The values in the table below are the maximum shift of a host atom, outward shift of the neighbours and defect formation energy of 12 point defects in crystals that contain aluminium, calculated with MACE-MPA-0 using MACE 0.3.16.

```json
[
  {"crystal": "Y2ScAlO6", "crystal structure": "R-3", "defect": "Al vacancy, cell of 39 atoms", "max. shift of a host atom (Å)": 0.63, "mean outward shift of neighbours (Å)": 0.20, "defect formation energy (eV)": 11.09},
  {"crystal": "Na3LiAl4O8", "crystal structure": "C2", "defect": "Al vacancy (site 1 of 3), cell of 31 atoms", "max. shift of a host atom (Å)": 0.54, "mean outward shift of neighbours (Å)": 0.37, "defect formation energy (eV)": 12.18},
  {"crystal": "AlIn2Cu3O6", "crystal structure": "C2/m", "defect": "O vacancy (next to 1 Al and 1 Cu), cell of 35 atoms", "max. shift of a host atom (Å)": 0.46, "mean outward shift of neighbours (Å)": -0.01, "defect formation energy (eV)": 4.41},
  {"crystal": "Al2Ga2Sb3P", "crystal structure": "R3m", "defect": "P-on-Ga antisite (next to 3 P and 1 Sb), cell of 32 atoms", "max. shift of a host atom (Å)": 0.29, "mean outward shift of neighbours (Å)": 0.00, "defect formation energy (eV)": 1.83},
  {"crystal": "LuAlO3", "crystal structure": "Cm", "defect": "Al vacancy (4-fold site), cell of 29 atoms", "max. shift of a host atom (Å)": 0.26, "mean outward shift of neighbours (Å)": 0.19, "defect formation energy (eV)": 11.61},
  {"crystal": "MgAl4CuO8", "crystal structure": "F-43m", "defect": "O vacancy (next to 3 Al and 1 Cu), cell of 27 atoms", "max. shift of a host atom (Å)": 0.21, "mean outward shift of neighbours (Å)": 0.06, "defect formation energy (eV)": 4.34},
  {"crystal": "Al8AsP7", "crystal structure": "R3m", "defect": "Al vacancy (site 2 of 8), cell of 47 atoms", "max. shift of a host atom (Å)": 0.19, "mean outward shift of neighbours (Å)": -0.15, "defect formation energy (eV)": 4.05},
  {"crystal": "AlP", "crystal structure": "NiAs type", "defect": "P vacancy, cell of 47 atoms", "max. shift of a host atom (Å)": 0.16, "mean outward shift of neighbours (Å)": 0.16, "defect formation energy (eV)": 0.95},
  {"crystal": "MnAl2Ni", "crystal structure": "P4/mmm", "defect": "Al vacancy, cell of 31 atoms", "max. shift of a host atom (Å)": 0.08, "mean outward shift of neighbours (Å)": -0.05, "defect formation energy (eV)": 2.62},
  {"crystal": "AlGa5As6", "crystal structure": "R3", "defect": "As-on-Al antisite, cell of 48 atoms", "max. shift of a host atom (Å)": 0.07, "mean outward shift of neighbours (Å)": 0.06, "defect formation energy (eV)": 1.77},
  {"crystal": "Y2AlSi2", "crystal structure": "Immm", "defect": "Si vacancy, cell of 34 atoms", "max. shift of a host atom (Å)": 0.06, "mean outward shift of neighbours (Å)": -0.05, "defect formation energy (eV)": 1.78},
  {"crystal": "Al4Co3Ir", "crystal structure": "P4/mmm", "defect": "Co-on-Ir antisite, cell of 32 atoms", "max. shift of a host atom (Å)": 0.05, "mean outward shift of neighbours (Å)": -0.05, "defect formation energy (eV)": 0.73}
]
```

- The maximum shift of a host atom follows the defect formation energy fairly well, in the sense that crystals whose defect formation energy is higher mostly have a larger maximum shift of a host atom too.
- Not every pair fits, though. The Al vacancy in LuAlO3 has a defect formation energy of 11.61 eV and the O vacancy in AlIn2Cu3O6 one of 4.41 eV, so the Al vacancy in LuAlO3 is the one with the higher defect formation energy, and still its maximum shift of a host atom of 0.26 Å is smaller than the 0.46 Å of the O vacancy in AlIn2Cu3O6.
- Although the defect formation energy of the O vacancy in AlIn2Cu3O6 (4.41 eV) is close to that of the O vacancy in MgAl4CuO8 (4.34 eV), the two crystals are quite far apart in maximum shift of a host atom, with 0.46 Å against 0.21 Å.
- No crystal in the table has a defect formation energy above that of the Al vacancy in Na3LiAl4O8, which is 12.18 eV, or below that of the Co-on-Ir antisite in Al4Co3Ir, which is 0.73 eV.

The defects considered are neutral, and the energies are for exchanging atoms with the pure elements.